This entry covers 6 crystals that contain indium. Their basal-plane lattice thermal conductivity at 300 K, band gap and mean nearest-neighbour distance come from r2SCAN calculations run in the unnamed code.

| crystal | structure | basal-plane lattice thermal conductivity at 300 K (W/(m K)) | band gap (eV) | mean nearest-neighbour distance (Å) |
|---|---|---|---|---|
| Ga7InN8 | P3m1 | 96 | 1.87 | 1.96 |
| AlGa2In2P5 | R3m | 38 | 1.31 | 2.40 |
| Al2GaIn2As5 | R3m | 23 | 0.63 | 2.49 |
| Ga2InSb2P | P3m1 | 9 | 0.00 | 2.55 |
| In5SbAs3P | R3m | 14 | 0.00 | 2.64 |
| Al2GaIn2Sb5 | R3m | 17 | 0.24 | 2.70 |

Of all the crystals listed, Al2GaIn2Sb5 comes out with the largest mean nearest-neighbour distance (2.70 Å), while Ga7InN8 has the smallest (1.96 Å). Crystals with a larger band gap mostly have a smaller mean nearest-neighbour distance. Al2GaIn2Sb5 and Ga2InSb2P go against this: Al2GaIn2Sb5 has a band gap of 0.24 eV and Ga2InSb2P one of 0.00 eV, but the mean nearest-neighbour distance is 2.70 Å for Al2GaIn2Sb5 and 2.55 Å for Ga2InSb2P, so that of Al2GaIn2Sb5 is larger.